Single layers: electron affinity, minimum direct gap and ionisation energy

The table below covers 11 single layers. For each one it gives the electron affinity, minimum direct gap and ionisation energy as I computed them with TPSS in VASP. I took the crystal structures from an earlier relaxation with PBE+D3(BJ) and did not relax them again.

```json
[
  {"crystal": "MoSe2", "electron affinity (eV)": 3.793, "minimum direct gap (eV)": 1.568, "ionisation energy (eV)": 5.36},
  {"crystal": "Bi2Te3", "electron affinity (eV)": 4.293, "minimum direct gap (eV)": 1.374, "ionisation energy (eV)": 5.43},
  {"crystal": "BiSbTeSe2", "electron affinity (eV)": 4.664, "minimum direct gap (eV)": 1.306, "ionisation energy (eV)": 5.65},
  {"crystal": "MoS2", "electron affinity (eV)": 4.170, "minimum direct gap (eV)": 1.796, "ionisation energy (eV)": 5.97},
  {"crystal": "Bi2Se3", "electron affinity (eV)": 4.997, "minimum direct gap (eV)": 1.353, "ionisation energy (eV)": 6.01},
  {"crystal": "SnSeS", "electron affinity (eV)": 5.181, "minimum direct gap (eV)": 1.167, "ionisation energy (eV)": 6.20},
  {"crystal": "Mg2SnBr6", "electron affinity (eV)": 3.388, "minimum direct gap (eV)": 3.388, "ionisation energy (eV)": 6.37},
  {"crystal": "ZrSnS4", "electron affinity (eV)": 6.253, "minimum direct gap (eV)": 1.024, "ionisation energy (eV)": 6.62},
  {"crystal": "SnS2", "electron affinity (eV)": 5.156, "minimum direct gap (eV)": 1.943, "ionisation energy (eV)": 6.83},
  {"crystal": "AlCl3", "electron affinity (eV)": 2.129, "minimum direct gap (eV)": 5.870, "ionisation energy (eV)": 8.00},
  {"crystal": "CdMoTeO6", "electron affinity (eV)": 4.758, "minimum direct gap (eV)": 3.391, "ionisation energy (eV)": 8.11}
]
```

- Crystals with a larger minimum direct gap mostly have a smaller electron affinity, though not in every case.
- I'd point to CdMoTeO6 and MoSe2 as one exception. The minimum direct gap is 3.391 eV for CdMoTeO6 and 1.568 eV for MoSe2, while the electron affinity is 4.758 eV for CdMoTeO6 and 3.793 eV for MoSe2, so the electron affinity of CdMoTeO6 is larger despite its larger minimum direct gap.
- Another exception is SnS2: its minimum direct gap is larger than that of Bi2Te3 (1.943 eV against 1.374 eV), yet its electron affinity is larger (5.156 eV against 4.293 eV).
- The minimum direct gap ranges from 1.024 eV for ZrSnS4 up to 5.870 eV for AlCl3.